Calculated values of elastic constant C33 and Poisson's ratio follow for 9 crystals that contain platinum. Method: PBEsol. Program: unnamed code.

| crystal | C33 (GPa) | Poisson's ratio |
|---|---|---|
| Al3NiCuPt (P4mm) | 198.9 | 0.350 |
| Al6Cu3PtRu2 (P4/mmm) | 209.6 | 0.313 |
| Ti2PtSi2 (P4/mbm) | 226.4 | 0.258 |
| Ag3Pt (P6_3/mmc) | 248.3 | 0.364 |
| Al2CoPt (P4/mmm) | 266.1 | 0.334 |
| Ta8Pt (I4/mmm) | 304.3 | 0.335 |
| Al3CuPt (P3m1) | 310.7 | 0.266 |
| NbPt8 (I4/mmm) | 382.0 | 0.343 |
| Ta2Pt (I4/mcm) | 516.1 | 0.310 |

The Poisson's ratio ranges from 0.258 for Ti2PtSi2 to 0.364 for Ag3Pt. There is no clear trend between the elastic constant C33 and the Poisson's ratio here.